Calculated Young's modulus and transverse speed of sound of crystals that contain zinc

The following values of Young's modulus and transverse speed of sound were obtained from LDA calculations in CP2K 2026.2 for 13 crystals that contain zinc.

```
crystal	structure	Young's modulus (GPa)	transverse speed of sound (km/s)
Zn2SeS	P-4m2	89	2.619
ZnSnTeSe	Pm	41	1.702
ZnCd4Se2S3	Imm2	55	1.955
ZnCd3Se4	Pm	51	1.803
ZnCd2Se3	Imm2	55	1.887
ZnCdTeSe	Pmm2	55	1.883
ZnP4	P2_1/c	102	3.334
ZnCd2S3	Imm2	63	2.198
ZnCd2Te3	Imm2	48	1.749
LaZnHg2	Heusler	14	0.663
ZnSe	zinc blende	82	2.386
LaZn	CsCl type	71	1.998
TiZn3	Cu3Au type	141	2.710
```

The table shows a tendency for the Young's modulus to be higher in crystals whose transverse speed of sound is higher. An exception is found in ZnP4 and TiZn3: although the transverse speed of sound of ZnP4 is higher (3.334 km/s against 2.710 km/s), its Young's modulus is lower than that of TiZn3 (102 GPa against 141 GPa). For ZnCd2S3 63 GPa, ZnCd2Se3 55 GPa, ZnCd2Te3 48 GPa, where one element is replaced by the next one down its group, the Young's modulus decreases at each step.